In this example, 16 crystals that contain phosphorus are compared. Their band gap and volume per atom were calculated with LDA, using the unnamed plane-wave code. The column of mean atomic mass was not produced by the calculations. It is simply worked out from the formula.

| crystal | structure | band gap (eV) | volume per atom (Å³) | mean atomic mass (u) |
|---|---|---|---|---|
| Ga4Hg11P4Cl16 | C2/m | 2.088 | 27.41 | 90.8 |
| AlGa2P3 | P3m1 | 1.299 | 19.74 | 43.2 |
| Al5As2P3 | R3m | 1.218 | 20.92 | 37.8 |
| Ga2AsP | Ima2 | 1.058 | 20.75 | 61.3 |
| InP | zinc blende | 0.578 | 24.72 | 72.9 |
| B2SbP | P-4m2 | 0.548 | 14.13 | 43.6 |
| PdAsP | Cc | 0.465 | 17.44 | 70.8 |
| PdP2 | C2/c | 0.205 | 16.05 | 56.1 |
| Ga2In2Sb3P | P-42m | 0.000 | 28.24 | 95.7 |
| In2PN | R3m | 0.000 | 19.58 | 68.7 |
| Cu2Ag2PF | P4mm | 0.000 | 14.29 | 65.5 |
| Y2GaP3 | P-6m2 | 0.000 | 20.16 | 56.7 |
| LaY4P5 | R-3m | 0.000 | 22.36 | 64.9 |
| In2AsP | P3m1 | 0.000 | 26.04 | 83.9 |
| WP2O6 | Cmce | 0.000 | 13.39 | 38.0 |
| In5As3P2 | R3m | 0.000 | 26.28 | 86.1 |

In general, the mean atomic mass tends to be higher where the volume per atom is larger. This is a tendency, not a strict rule. The trend does not hold everywhere. Compared with Cu2Ag2PF, Al5As2P3 has a larger volume per atom (20.92 Å³ against 14.29 Å³), but its mean atomic mass is lower (37.8 u against 65.5 u). Another exception is seen when Ga2AsP is compared with PdAsP. Although the volume per atom of Ga2AsP is larger (20.75 Å³ versus 17.44 Å³), the mean atomic mass of Ga2AsP is lower, with 61.3 u against 70.8 u. If AlGa2P3 is compared with In2PN, almost equal values of volume per atom are found, 19.74 Å³ and 19.58 Å³. The mean atomic mass is clearly different, though: 43.2 u and 68.7 u. When the mean volume per atom is taken separately, 24.97 Å³ is obtained for the 5 crystals that contain indium and 18.79 Å³ for the others.